**Density and refractive index of crystals that contain silicon**

The density and refractive index given here for 12 crystals that contain silicon were obtained by calculation, using r2SCAN as implemented in the unnamed plane-wave code.

| crystal | density (g/cm³) | long-wavelength refractive index |
|---|---|---|
| MgSiP2 (I-42d) | 2.3 | 2.777 |
| SiO2 (P4_12_12) | 2.3 | 1.483 |
| CaMgSi2P4 (I-4) | 2.4 | 2.918 |
| TiSi2O6 (C2) | 2.6 | 1.664 |
| Si3GeN4O2 (P1) | 3.3 | 1.829 |
| Sc2Si2O7 (P2_1/m) | 3.5 | 1.865 |
| MgSiO3 (Cmcm) | 4.1 | 1.784 |
| ZnCu2SiSeS3 (Cm) | 4.4 | 2.665 |
| Cd2SiGeAsP3 (P1) | 4.6 | 3.277 |
| GaCuSiSe4 (I-4) | 4.9 | 2.734 |
| Zr2SiGeO8 (I-4m2) | 5.0 | 2.003 |
| Ba2SiO4 (I4/mmm) | 6.2 | 1.987 |

The 3 crystals that contain magnesium have a mean density of 2.9 g/cm³, and the others one of 4.1 g/cm³. Comparing the density with the refractive index across the table, no clear pattern appears.